## Sheets that contain sulfur: ionisation energy and band gap

The table lists the ionisation energy and band gap of 6 sheets that contain sulfur, calculated with optB88-vdW in Quantum ESPRESSO 7.5. The crystal structures were relaxed beforehand with PBE+D3(BJ).

```
crystal                          form  ionisation energy (eV)  band gap (eV)
SnS2      parallel, S over a deeper S                     6.9          1.428
WMoSe2S2                 single layer                     5.7          1.719
WS2             turned 180°, S over S                     5.8          1.631
Sb2S3                        3 layers                     5.8          0.429
HfS2                     single layer                     6.6          1.257
MoS2                         4 layers                     5.5          0.902
```

In this table, ionisation energy and band gap show no clear relation.